Crystals that contain barium: Fermi velocity, formation energy, volume per atom and density

Calculations with PBEsol in SIESTA supplied the Fermi velocity, formation energy, volume per atom and density shown for the 7 crystals that contain barium in this table.

| crystal | mean Fermi velocity (×10⁵ m/s) | formation energy (eV/atom) | volume per atom (Å³) | density (g/cm³) |
|---|---|---|---|---|
| BaC2 (P6/mmm) | 9.1 | 1.105 | 12.274 | 7.276 |
| BaSb2 (P6/mmm) | 5.4 | -0.703 | 35.151 | 5.997 |
| BaSb2 (C2/m) | 6.3 | -0.719 | 35.481 | 5.941 |
| BaZrPI (R3m) | 2.1 | -1.276 | 28.104 | 5.708 |
| BaAs2 (P6/mmm) | 4.4 | -0.849 | 27.949 | 5.687 |
| BaSi2 (P6/mmm) | 5.4 | -0.472 | 24.510 | 4.370 |
| BaSi2 (CdI2 type) | 6.0 | -0.493 | 24.799 | 4.319 |

The volume per atom and the formation energy largely move against each other, and a lower formation energy is found mostly among the crystals whose volume per atom is larger. Among the crystals that break the pattern are BaSb2 (P6/mmm) and BaAs2, where a larger volume per atom for BaSb2 (P6/mmm) (35.151 Å³ against 27.949 Å³) goes with a higher formation energy (-0.703 eV/atom against -0.849 eV/atom). The volume per atom ranges from 12.274 Å³ for BaC2 to 35.481 Å³ for BaSb2 (C2/m).